# Effective electron mass, effective hole mass and band gap of crystals that contain tellurium

For 13 crystals that contain tellurium I have computed the effective electron mass, effective hole mass and band gap with PBE+D3(BJ), using GPAW. The results are collected in the table below. The atomic positions and cell shapes are those obtained by an earlier relaxation with PBEsol. Note that only the mean atomic mass is not calculated here: it is determined by the formula.

| crystal | structure | electron mass (mₑ) | hole mass (mₑ) | mean atomic mass (u) | band gap (eV) |
|---|---|---|---|---|---|
| BeTe | zinc blende | 0.286 | 0.27 | 68.3 | 3.01 |
| BeTe | wurtzite | 0.249 | 0.34 | 68.3 | 2.95 |
| Bi2TeO6 | R-3 | 0.631 | 5.27 | 71.3 | 2.76 |
| Be3CdTe4 | Cm | 0.387 | 0.36 | 81.2 | 2.01 |
| Mg3CdTe4 | Cm | 0.146 | 0.35 | 87.0 | 1.84 |
| MgZn3Te4 | I-42m | 0.115 | 0.24 | 91.4 | 1.53 |
| Al7Te10 | R32 | 0.806 | 2.58 | 86.2 | 1.46 |
| Be2Cd2TeSe3 | P3m1 | 0.135 | 0.32 | 75.9 | 1.19 |
| Mg2Cd2TeSe3 | P3m1 | 0.120 | 0.39 | 79.7 | 1.00 |
| Zn2TeSe | P3m1 | 0.099 | 0.23 | 84.3 | 0.62 |
| Zn2Cd2TeSe3 | P3m1 | 0.079 | 0.22 | 90.0 | 0.61 |
| MgZnHgTe3 | P3m1 | 0.063 | 0.14 | 112.2 | 0.57 |
| In4TeSeS2 | Pm | 0.264 | 0.37 | 91.2 | 0.53 |

Of the crystals in the table, Al7Te10 has the largest effective electron mass, 0.806 mₑ, and MgZnHgTe3 the smallest, 0.063 mₑ. Looking down the table, I see that the crystals with a larger effective electron mass mostly show a larger effective hole mass too. I note an exception in BeTe (zinc blende) and Mg2Cd2TeSe3. Although BeTe (zinc blende) has a larger effective electron mass (0.286 mₑ) than Mg2Cd2TeSe3 (0.120 mₑ), its effective hole mass of 0.27 mₑ is smaller than the 0.39 mₑ found for Mg2Cd2TeSe3. Averaged over the 4 crystals that contain zinc, the effective electron mass is 0.089 mₑ. For the remaining crystals the mean is 0.336 mₑ. With PBE+D3(BJ), one should expect band gaps that are usually smaller than the measured ones.